This table reports the mean nearest-neighbour distance and bulk modulus of 11 crystals that contain strontium, calculated with PET-OMat-S using UPET.

| crystal | structure | mean nearest-neighbour distance (Å) | bulk modulus (GPa) |
|---|---|---|---|
| BaSrZrMnO6 | Pmmm | 2.16 | 136.8 |
| Ba2SrSi6 | P-3m1 | 2.72 | 51.8 |
| Sr4NbSbS8 | C2/m | 2.64 | 48.9 |
| SrSnO3 | cubic perovskite | 2.23 | 142.1 |
| SrCa2AsBr3 | P4/mmm | 3.02 | 31.9 |
| Sr2ZrHfO6 | P4/mmm | 2.24 | 157.4 |
| SrCa | CsCl type | 3.95 | 12.5 |
| Sr7Mg | P-6m2 | 4.09 | 12.1 |
| SrPd2 | cubic Laves | 2.97 | 78.0 |
| Sr2GaAsN4 | P4mm | 2.07 | 104.4 |
| SrSi2 | I4_1/amd | 2.61 | 55.4 |

- At the upper end of the range of mean nearest-neighbour distance lies Sr7Mg with 4.09 Å, and at the lower end Sr2GaAsN4 with 2.07 Å.
- Crystals with a larger mean nearest-neighbour distance tend to have a lower bulk modulus.
- One deviation concerns Sr2ZrHfO6 and Sr2GaAsN4, where the mean nearest-neighbour distance is larger for Sr2ZrHfO6 (2.24 Å, compared with 2.07 Å for Sr2GaAsN4) but the bulk modulus of Sr2ZrHfO6 (157.4 GPa) is higher than that of Sr2GaAsN4 (104.4 GPa).